## Calculated maximum shift of a host atom, outward shift of the neighbours and defect formation energy across zirconium vacancies

Here we have 10 zirconium vacancies. Their maximum shift of a host atom, outward shift of the neighbours and defect formation energy were computed with r2SCAN, using the unnamed plane-wave code.

```
crystal     crystal structure                                                                 defect  max. shift of a host atom (Å)  mean outward shift of neighbours (Å)  defect formation energy (eV)
BaZrS3                   Pnma                                           Zr vacancy, cell of 39 atoms                          1.881                                -0.268                         7.695
Zr2WSi2                P4/mbm                                           Zr vacancy, cell of 29 atoms                          0.203                                -0.126                         4.712
Zr2Sb                  I4/mmm                             Zr vacancy (5-fold site), cell of 29 atoms                          0.071                                -0.058                         2.128
ZrAs                 P6_3/mmc                                           Zr vacancy, cell of 31 atoms                          0.104                                -0.055                         0.301
ZrMo2                I4_1/amd  Zr vacancy, −0.8% biaxial strain in the (001) plane, cell of 23 atoms                          0.023                                -0.014                         5.234
Zr2HfTi2N5                 Cm                             Zr vacancy (site 2 of 2), cell of 29 atoms                          0.212                                 0.071                         2.446
Zr3HfN4                  Imm2                             Zr vacancy (site 1 of 2), cell of 31 atoms                          0.098                                 0.097                         4.199
Zr3HfC4                 Pm-3m                                           Zr vacancy, cell of 31 atoms                          0.113                                 0.106                         9.458
Ba2ZrTiO6               Fm-3m                                           Zr vacancy, cell of 39 atoms                          0.117                                 0.116                        16.540
Zr4O                      R-3                            Zr vacancy (14-fold site), cell of 29 atoms                          0.161                                 0.141                         2.942
```

Sorting the table by maximum shift of a host atom does not bring the defect formation energy into any clear order.